# Computed values for crystals that contain hafnium: volume per atom and density

For 14 crystals that contain hafnium I ran MACE-MPA-0+D3(BJ) calculations in MACE. The table shows the resulting volume per atom and density. I didn't compute the mean atomic mass. It is simply worked out from the formula.

```
crystal     structure  volume per atom (Å³)  density (g/cm³)  mean atomic mass (u)
HfSi4GeO12         C2                  14.0              3.7                  30.9
HfSi3O8          P3m1                  19.9              2.7                  32.6
HfSi2SnO8        Imm2                  10.1              6.6                  40.1
ZrHf2Si3N8         P1                  11.4              6.7                  46.0
HfSb2H2O6       P-3m1                  14.8              5.3                  47.3
Hf2TiGeO8          P1                  10.7              7.8                  50.5
BaSrHfTiO6     P4/mmm                  13.4              6.8                  54.7
HfSn3O8          Cmmm                  12.4              7.4                  55.2
Ba3HfTi2O9      P-3m1                  13.4              6.8                  55.3
ZrHfO4           R-3m                  11.0              8.4                  55.6
CeHfO4         P4/mmm                  12.0              8.8                  63.8
BaHf2SnO6        Pmm2                  14.6              8.1                  70.9
ZrHf3S8          P2/m                  21.7              5.6                  73.6
HfPbO3           Amm2                  14.4             10.0                  86.7
```

- Of all the entries, HfPbO3 comes out with the highest density (10.0 g/cm³), while the lowest density belongs to HfSi3O8 (2.7 g/cm³).
- I see a tendency for a higher mean atomic mass to come with a higher density, with a few entries that don't follow it.
- One case that doesn't fit is ZrHf3S8 compared with Hf2TiGeO8. The mean atomic mass of ZrHf3S8 is 73.6 u and that of Hf2TiGeO8 is 50.5 u, but the density of ZrHf3S8 (5.6 g/cm³) is lower than the 7.8 g/cm³ of Hf2TiGeO8.
- I would explain the lower density of ZrHf3S8 by the space its atoms need. The volume per atom is 21.7 Å³, compared with 10.7 Å³ in Hf2TiGeO8, which outweighs the heavier atoms.
- The 4 crystals that contain silicon have a mean density of 4.9 g/cm³, the others one of 7.5 g/cm³.